Listed below are the volume per atom and density of 19 crystals of space group Pnnm, as calculated with PET-OMAD-S in UPET 0.3.1. No calculation is involved in the mean atomic mass. It is fixed by the formula.

```
crystal  mean atomic mass (u)  volume per atom (Å³)  density (g/cm³)
W2C                       127                 12.30            17.08
OsSb2                     145                 21.23            11.31
OsAs2                     113                 16.89            11.15
CuPtSn2                   124                 19.16            10.75
OsP2                       84                 14.59             9.57
FeSb2                     100                 19.32             8.58
RuAs2                      84                 16.61             8.36
Co2C                       43                  8.76             8.20
CuSe2                      74                 18.81             6.52
InSe                       97                 25.59             6.29
In4Se3                     99                 26.98             6.12
RuS2                       55                 14.95             6.12
RuB4                       29                  8.10             5.92
CdCl2                      61                 24.42             4.15
P2TeO8                     29                 12.79             3.75
CaBr2                      67                 31.94             3.46
SiC                        20                 10.78             3.09
CaF2                       26                 15.66             2.76
SrCl2                      53                 32.52             2.70
```

- W2C has the highest density of all entries (17.08 g/cm³), while SrCl2 has the lowest (2.70 g/cm³).
- In most cases, the crystal with the higher mean atomic mass also has the higher density.
- CaBr2 and Co2C go against this tendency. With a mean atomic mass of 67 u, CaBr2 is above Co2C (43 u), while the density of CaBr2, 3.46 g/cm³, is lower than that of Co2C, 8.20 g/cm³.
- Why is CaBr2 the less dense one when its atoms are heavier? Because the volume per atom of CaBr2 is 31.94 Å³, compared with 8.76 Å³ for Co2C, and this difference outweighs the difference in mass.
- The tendency also breaks down for In4Se3 and OsP2. Although In4Se3 has a higher mean atomic mass than OsP2, 99 u versus 84 u, its density of 6.12 g/cm³ is lower than the 9.57 g/cm³ of OsP2.
- More room per atom makes In4Se3 the less dense of the two. Its volume per atom is 26.98 Å³, while that of OsP2 is 14.59 Å³, and this more than offsets the heavier atoms of In4Se3.
- Along OsP2 9.57 g/cm³, OsAs2 11.15 g/cm³, OsSb2 11.31 g/cm³, where one element is replaced by the next one down its group, the density goes up at each step.